For 9 crystals of space group P3m1, the table gives the elastic constant C13, Young's modulus, Poisson's ratio and minimum optical phonon frequency as calculated with PBE+D3(BJ) using the unnamed code.

| crystal | C13 (GPa) | Young's modulus (GPa) | Poisson's ratio | min. optical phonon at Γ (cm⁻¹) |
|---|---|---|---|---|
| Nb2SeS3 | 12 | 55 | 0.33 | 11 |
| Al3Ga5Se8 | 10 | 47 | 0.25 | 13 |
| Ga3InTe2Se2 | 14 | 42 | 0.25 | 20 |
| Al4Te2SeS | 12 | 44 | 0.25 | 23 |
| HfSnSe2S2 | 10 | 55 | 0.24 | 24 |
| Sn3SeS5 | 14 | 55 | 0.24 | 24 |
| ScInCS | 36 | 57 | 0.35 | 77 |
| ScInGeS | 19 | 55 | 0.33 | 79 |
| ScInSiS | 15 | 59 | 0.32 | 81 |

A higher minimum optical phonon frequency mostly goes with a higher Young's modulus. One exception is Al4Te2SeS. It has a higher minimum optical phonon frequency than Nb2SeS3, 23 cm⁻¹ against 11 cm⁻¹, but a lower Young's modulus, 44 GPa against 55 GPa. Averaged over the 6 crystals that contain selenium, the Young's modulus is 50 GPa, against 57 GPa for the rest. The calculations do not establish that each of these crystals can be made, and some exist only on paper.